Calculated density, elastic constant C12, shear modulus and maximum zone-centre phonon frequency without LO shift of crystals that contain cadmium

The table below lists the density, elastic constant C12, shear modulus and maximum zone-centre phonon frequency without LO shift of 18 crystals that contain cadmium, all calculated with Stillinger-Weber in LAMMPS 22 Jul 2025.

```
crystal          structure  density (g/cm³)  C12 (GPa)  shear modulus (GPa)  max. phonon at Γ, no LO shift (cm⁻¹)
Cd4HgSe5             I-4m2             6.25         28                   28                                   257
HgCdSe2              P-4m2             7.00         30                   25                                   243
Cd5Te4Se               R3m             5.85         31                   22                                   234
Cd4Hg2Te5Se           P3m1             6.61         31                   19                                   232
Cd4Te2SeS             P3m1             5.66         32                   25                                   343
Cd7Se3S4               R3m             5.25         34                   37                                   370
Cd7SeS6                R3m             4.98         34                   40                                   380
Cd6TeSe2S3            P3m1             5.38         34                   32                                   364
Cd4HgSe5               I-4             6.25         34                   28                                   254
Cd6TeSeS4               R3             5.23         34                   35                                   364
Cd6TeSeS4             P3m1             5.24         35                   34                                   369
ZnCd2HgS4            P-4m2             5.46         37                   32                                   439
Zn2CdHgTe4             R3m             6.40         37                   19                                   268
CdS            zinc blende             4.83         38                   42                                   383
Zn3Cd3TeSe3S2         P31m             5.30         43                   34                                   418
Zn2Cd4SeS5            P3m1             4.85         45                   38                                   443
Zn6Cd2Se3S5           P3m1             4.78         55                   33                                   454
Zn3Cd2TeS4             R3m             4.82         72                   35                                   444
```

At the top of the range, the elastic constant C12 of Zn3Cd2TeS4 is highest, at 72 GPa. At the bottom sits Cd4HgSe5 (I-4m2), with 28 GPa. As a rule, though not without exceptions, a crystal with a higher elastic constant C12 in this table also has a higher maximum zone-centre phonon frequency without LO shift. Compare Zn2CdHgTe4 with Cd7Se3S4: the elastic constant C12 is higher for Zn2CdHgTe4 (37 GPa against 34 GPa), while the maximum zone-centre phonon frequency without LO shift is lower (268 cm⁻¹ against 370 cm⁻¹). For the 6 entries that contain zinc, the mean elastic constant C12 comes to 48 GPa, while the remaining crystals average 33 GPa.